In this section we turn to 9 films with (110) faces, whose surface energy and density of states near the Fermi level were calculated with optB88-vdW using SIESTA 5.4.2 and are set out in the table below.

| crystal | crystal structure | film | surface energy (J/m²) | DOS within 0.2 eV of the Fermi level (states/eV per atom) |
|---|---|---|---|---|
| NiPtRu2(110) | Pmmm | 4.3 Å | 2.184 | 1.70 |
| CoNiCu(110) | Imm2 | 10.1 Å | 2.149 | 1.18 |
| TiMoSi2(110) | P2_1/m | 9.2 Å | 2.091 | 0.62 |
| ZnCu(110) | CsCl type | 12.3 Å | 1.614 | 0.28 |
| RhO2(110) | rutile | 6.3 Å | 1.531 | 0.83 |
| Ni3Sn4(110) | C2/m | 7.6 Å | 1.227 | 0.70 |
| YSb(110) | rock salt | 8.7 Å | 1.209 | 0.21 |
| IrTe2(110) | C2/m | 9.3 Å | 1.116 | 0.57 |
| CdAg2(110) | Immm | 9.8 Å | 0.922 | 0.34 |

Comparing the surface energy with the density of states near the Fermi level, one finds that the two mostly rise together, a higher surface energy going with a higher density of states near the Fermi level in most of the table. The tendency does not hold everywhere. Compared with RhO2(110), TiMoSi2(110) has the higher surface energy (2.091 J/m² against 1.531 J/m²) but a density of states near the Fermi level that is lower, 0.62 states/eV per atom against 0.83 states/eV per atom. The comparison of ZnCu(110) with Ni3Sn4(110) also runs against the trend. With a surface energy of 1.614 J/m², ZnCu(110) exceeds the 1.227 J/m² of Ni3Sn4(110) and thus has the higher surface energy, but its density of states near the Fermi level (0.28 states/eV per atom) is lower than the value of 0.70 states/eV per atom obtained for Ni3Sn4(110). Among these crystals the surface energy is highest for NiPtRu2(110), at 2.184 J/m², and lowest for CdAg2(110), at 0.922 J/m².